For 12 point defects in crystals that contain tungsten I have computed the maximum shift of a host atom, outward shift of the neighbours and gap between filled and empty levels with GFN1-xTB, using tblite 0.8.0. The results are collected in the table below.

```
crystal     crystal structure                                                     defect  max. shift of a host atom (Å)  mean outward shift of neighbours (Å)  gap between filled and empty levels (eV)
W4Se3S5                  P3m1           Se-on-W antisite (site 3 of 4), cell of 36 atoms                          0.114                                  0.05                                      0.00
W2Mo2Se3S5                 Pm  Mo-on-W antisite (next to 4 S and 2 Se), cell of 24 atoms                          0.040                                  0.03                                      1.24
WS2                         –                   S-on-W antisite, sheet, cell of 36 atoms                          0.095                                  0.01                                      0.60
WMoS4                   P-3m1                         S-on-Mo antisite, cell of 48 atoms                          0.152                                 -0.04                                      0.03
W2SeS3                 Pmn2_1         W vacancy (next to 3 S and 3 Se), cell of 23 atoms                          0.480                                  0.01                                      0.00
WMoSe4                  P-6m2                         Mo-on-W antisite, cell of 24 atoms                          0.031                                  0.03                                      1.13
W2Se3S                   P3m1                 Se vacancy (site 1 of 3), cell of 23 atoms                          0.101                                 -0.08                                      0.28
W3MoS8                   Imm2                  S vacancy (site 2 of 4), cell of 23 atoms                          0.075                                 -0.06                                      0.28
W2Mo2Se5S3               P3m1          S-on-Mo antisite (next to 6 Se), cell of 36 atoms                          0.538                                  0.01                                      0.00
W3Se2S4                  P3m1           Se-on-S antisite (site 4 of 4), cell of 36 atoms                          0.025                                  0.02                                      1.33
W4SeS7                     Pm           Se-on-S antisite (site 5 of 7), cell of 24 atoms                          0.019                                  0.01                                      1.68
W2Mo2SeS7                  Pm           S-on-Mo antisite (next to 6 S), cell of 24 atoms                          0.081                                 -0.02                                      0.24
```

By and large, maximum shift of a host atom and gap between filled and empty levels run against each other in this table. I note an exception in the S-on-W antisite in WS2 and the S vacancy in W3MoS8. Although the S-on-W antisite in WS2 has a larger maximum shift of a host atom (0.095 Å) than the S vacancy in W3MoS8 (0.075 Å), its gap between filled and empty levels of 0.60 eV is larger than the 0.28 eV found for the S vacancy in W3MoS8. Of the crystals in the table, the S-on-Mo antisite in W2Mo2Se5S3 has the largest maximum shift of a host atom, 0.538 Å, and the Se-on-S antisite in W4SeS7 the smallest, 0.019 Å.